For 9 crystals that contain hafnium, transverse speed of sound and formation energy were calculated with SevenNet-0 using SevenNet. The results are listed below.

| crystal | transverse speed of sound (km/s) | formation energy (eV/atom) |
|---|---|---|
| SrCaHf2O6 (Amm2) | 2.989 | -3.35 |
| Sr2HfTiO6 (P4/m) | 3.921 | -3.29 |
| HfGeO4 (P4/nbm) | 2.893 | -2.61 |
| HfTiPb2O6 (Fm-3m) | 2.517 | -2.45 |
| HfTiRuN3 (Imm2) | 2.402 | -1.07 |
| ZrHf5N2 (C2) | 1.797 | -1.01 |
| HfTa2Si6 (C222) | 2.662 | -0.49 |
| Zr2Hf2C (P4/mmm) | 2.000 | -0.39 |
| HfZn3Ga3 (R-3m) | 1.964 | -0.16 |

Formation energy is highest for HfZn3Ga3 (-0.16 eV/atom) and lowest for SrCaHf2O6 (-3.35 eV/atom). Transverse speed of sound and formation energy tend to move in opposite directions: where transverse speed of sound is higher, formation energy is usually lower. An exception: HfTa2Si6 has a transverse speed of sound of 2.662 km/s against 2.402 km/s for HfTiRuN3, so the higher value, but a formation energy of -0.49 eV/atom against -1.07 eV/atom, which is higher. Mean formation energy is -2.92 eV/atom for the 4 crystals that contain oxygen and -0.62 eV/atom for the rest. The calculations do not establish that all listed crystals can be made. Some exist only on paper.